Here we have 20 point defects in crystals that contain lithium, and for each one the table lists the maximum gap near the Fermi level, maximum atomic spin moment and distance to the site's neighbours, all calculated with r2SCAN in VASP.

| crystal | crystal structure | defect | max. gap near the Fermi level (eV) | max. spin moment of an atom (μB) | mean distance to neighbours (Å) |
|---|---|---|---|---|---|
| LiH | rock salt | 6.25% Ni | 0.6 | 0.77 | 1.80 |
| RbLiSe | P4/nmm | Pt-doped, cell of 24 atoms | 0.8 | 0.56 | 2.68 |
| Li3BN2 | P4_2/mnm | Si-doped, cell of 24 atoms | 0.8 | 0.14 | 1.63 |
| LiC | Immm | Ga-doped, cell of 32 atoms | 1.0 | 0.30 | 1.78 |
| LiBiO3 | R3c | Hf-doped, cell of 40 atoms | 1.2 | 0.14 | 2.08 |
| LiCrO2 | R-3m | N-doped, cell of 28 atoms | 1.3 | 2.86 | 2.09 |
| LiTaO3 | R3c | 16.7% N | 1.4 | 0.56 | 2.16 |
| LiMnF3 | R-3 | Ni-doped, cell of 40 atoms | 1.6 | 4.60 | 2.16 |
| Li2Ti6O13 | C2/m | 7.69% N | 1.7 | 0.54 | 2.08 |
| LiO | P6_3/mmc | F-doped, cell of 32 atoms | 2.0 | 0.66 | 2.01 |
| Li3NbS4 | P-43m | As-doped, cell of 32 atoms | 2.0 | 0.33 | 2.70 |
| Li3SbS3 | R-3 | Mg-doped, cell of 28 atoms | 2.1 | 0.15 | 2.65 |
| LiAsO3 | R-3 | N-doped, cell of 40 atoms | 2.2 | 0.61 | 1.95 |
| LiNbO3 | R3c | Ga-doped, cell of 40 atoms | 2.7 | 0.51 | 1.98 |
| Li2S | antifluorite | Cd-doped, cell of 48 atoms | 3.1 | 0.23 | 2.72 |
| LiBO2 | I-42d | Co-doped, cell of 32 atoms | 3.6 | 2.94 | 1.81 |
| LiIO3 | P6_3 | Cd-doped, cell of 30 atoms | 3.7 | 0.06 | 2.30 |
| Li2O | R-3m | 12.5% N, +2% biaxial strain in the (111) plane | 4.0 | 0.55 | 2.05 |
| Li3PO4 | Pmn2_1 | N-doped, cell of 32 atoms | 4.3 | 0.56 | 1.62 |
| LiF | wurtzite | S-doped, cell of 36 atoms | 5.4 | 0.52 | 2.33 |

Nothing in the table has a maximum atomic spin moment above that of Ni-doped LiMnF3, 4.60 μB, or below that of Cd-doped LiIO3, 0.06 μB. Sorting these crystals by maximum atomic spin moment tells us nothing clear about their distance to the site's neighbours. Now Pt-doped RbLiSe and Li2O with 12.5% N are almost equal in maximum atomic spin moment, 0.56 μB and 0.55 μB, yet their distance to the site's neighbours differs clearly, 2.68 Å against 2.05 Å.